## Computed density of states near the Fermi level and mean nearest-neighbour distance for crystals that contain rhodium

Calculated values of density of states near the Fermi level and mean nearest-neighbour distance are given below for 16 crystals that contain rhodium. All calculations were performed with PBEsol in VASP 6.6.1.

```
crystal     structure  DOS within 0.2 eV of the Fermi level (states/eV per atom)  mean nearest-neighbour distance (Å)
Cu7Rh           P-6m2                                                       0.40                                 2.35
Al2Cu5Rh         R-3m                                                       0.31                                 2.46
AlCuRh           Fmmm                                                       0.61                                 2.47
Cu3Rh            Cmme                                                       0.71                                 2.47
Al3Ni2Rh       P4/mmm                                                       0.38                                 2.50
Al4CuRh          Cmmm                                                       0.40                                 2.52
NdRh2Si2       I4/mmm                                                       0.47                                 2.54
CdRh        NiAs type                                                       0.77                                 2.59
Al2PtRh        P4/mmm                                                       0.40                                 2.61
Zr2AlRh4Bi       R-3m                                                       0.40                                 2.64
RhSn            P2_13                                                       0.28                                 2.69
BaRh2Sb2       I4/mmm                                                       0.73                                 2.77
BaIn2AgRh        I4mm                                                       0.60                                 2.84
Zr2GaRh          Pmmm                                                       0.89                                 2.86
LaIn5Rh        P4/mmm                                                       0.34                                 2.90
La2CuRhSb4      P-4m2                                                       0.60                                 2.92
```

No consistent tendency links the density of states near the Fermi level to the mean nearest-neighbour distance among the listed crystals. For CdRh and Al2PtRh, the values of mean nearest-neighbour distance lie close together (2.59 Å, 2.61 Å), whereas those of density of states near the Fermi level do not (0.77 states/eV per atom, 0.40 states/eV per atom). The 6 crystals that contain aluminium have a mean density of states near the Fermi level of 0.42 states/eV per atom, against 0.58 states/eV per atom for the remaining crystals. The density of states near the Fermi level is highest for Zr2GaRh and lowest for RhSn, with values of 0.89 states/eV per atom and 0.28 states/eV per atom respectively.